**Crystals with the rock-salt structure: volume per atom and density**

Calculations with the unnamed plane-wave code at the PBE level have now been completed for 9 crystals with the rock-salt structure, and the table gives their volume per atom and density. Mean atomic masses were taken from the formulas, not from the calculations.

```
crystal  mean atomic mass (u)  volume per atom (Å³)  density (g/cm³)
NaF                        21                  13.0             2.68
VSi                        40                  14.6             4.50
AlCo                       43                  13.7             5.20
CuP                        47                  14.2             5.51
NbSi                       60                  17.1             5.89
GdB                        84                  19.9             7.01
TaSi                      105                  17.1            10.16
SiBi                      119                  25.4             7.74
TaIn                      148                  22.2            11.06
```

Ranked by volume per atom, SiBi stands at the top with 25.4 Å³ and NaF at the bottom with 13.0 Å³. Where the volume per atom is larger, the mean atomic mass is usually higher too. The trend does not hold for VSi and AlCo. Although VSi has the larger volume per atom (14.6 Å³ against 13.7 Å³), its mean atomic mass is lower: 40 u against 43 u.